For 10 crystals that contain nickel, the maximum atomic spin moment and formation energy were calculated with PBE using SIESTA 5.4.2 and are given below. The mean atomic mass is not a calculated result but follows directly from the formula.

```
crystal            max. spin moment of an atom (μB)  mean atomic mass (u)  formation energy (eV/atom)
NiAs2O6 (P-31m)                                 1.6                  33.8                       -0.88
CaNi2O4 (Cmcm)                                  0.8                  31.6                       -1.43
MnFeNi5Pt (Imma)                                3.5                  74.9                       -0.17
MgNiO2 (R-3m)                                   1.6                  28.7                       -1.79
YNiO3 (Pnma)                                    0.8                  39.1                       -2.28
CoNiPtRu (Pmmm)                                 1.7                 103.4                        0.09
Fe2NiRuB2 (Fmm2)                                2.2                  48.8                       -0.22
Fe3Ni3AsP2 (Pm)                                 2.1                  53.4                       -0.35
Fe2CoNiB2 (Fmm2)                                2.0                  41.8                       -0.28
MnNi5Pt6 (P4/mmm)                               3.8                 126.6                       -0.14
```

Averaged over the 3 crystals that contain platinum, the maximum atomic spin moment is 3.0 μB, compared with 1.6 μB for the rest. In general, the maximum atomic spin moment is larger where the mean atomic mass is higher. CoNiPtRu does not follow this tendency: its mean atomic mass is higher than that of Fe2NiRuB2 (103.4 u compared with 48.8 u), yet its maximum atomic spin moment is smaller (1.7 μB compared with 2.2 μB). The same holds for YNiO3 relative to MgNiO2: the mean atomic mass is higher for YNiO3 (39.1 u vs. 28.7 u), whereas the maximum atomic spin moment is smaller (0.8 μB vs. 1.6 μB).